Results for crystals of space group P-43m: density, maximum zone-centre phonon frequency without LO shift, band gap and minimum optical phonon frequency

For 7 crystals of space group P-43m, the density, maximum zone-centre phonon frequency without LO shift, band gap and minimum optical phonon frequency were calculated with PBE+D3 using CP2K, and the results are gathered in the following table.

```json
[
  {"crystal": "SiSn3C4", "density (g/cm³)": 6.087, "max. phonon at Γ, no LO shift (cm⁻¹)": 672, "band gap (eV)": 1.8, "min. optical phonon at Γ (cm⁻¹)": 142.2},
  {"crystal": "Al3InP4", "density (g/cm³)": 3.047, "max. phonon at Γ, no LO shift (cm⁻¹)": 426, "band gap (eV)": 1.8, "min. optical phonon at Γ (cm⁻¹)": 96.5},
  {"crystal": "Si3C5", "density (g/cm³)": 3.267, "max. phonon at Γ, no LO shift (cm⁻¹)": 898, "band gap (eV)": 1.4, "min. optical phonon at Γ (cm⁻¹)": 386.5},
  {"crystal": "Al4SbAs3", "density (g/cm³)": 3.801, "max. phonon at Γ, no LO shift (cm⁻¹)": 386, "band gap (eV)": 0.8, "min. optical phonon at Γ (cm⁻¹)": 83.2},
  {"crystal": "GaIn3P4", "density (g/cm³)": 4.535, "max. phonon at Γ, no LO shift (cm⁻¹)": 328, "band gap (eV)": 0.7, "min. optical phonon at Γ (cm⁻¹)": -61.7},
  {"crystal": "Cu4HN", "density (g/cm³)": 6.870, "max. phonon at Γ, no LO shift (cm⁻¹)": 1345, "band gap (eV)": 0.0, "min. optical phonon at Γ (cm⁻¹)": 47.3},
  {"crystal": "GaIn3N4", "density (g/cm³)": 6.561, "max. phonon at Γ, no LO shift (cm⁻¹)": 586, "band gap (eV)": 0.0, "min. optical phonon at Γ (cm⁻¹)": 105.1}
]
```

In most cases, a crystal whose density is higher than that of another has the smaller band gap of the two, though some pairs depart from this pattern. An exception can be seen in SiSn3C4 compared with Al4SbAs3, since SiSn3C4 has a higher density (6.087 g/cm³ as opposed to 3.801 g/cm³) but a larger band gap (1.8 eV as opposed to 0.8 eV). Within this set, Cu4HN has the highest density, at 6.870 g/cm³, whereas Al3InP4 has the lowest density, at 3.047 g/cm³. Where the table of phonon frequencies contains a negative value, this stands for an imaginary frequency. A structure with such a mode is not stable in the form in which it was calculated.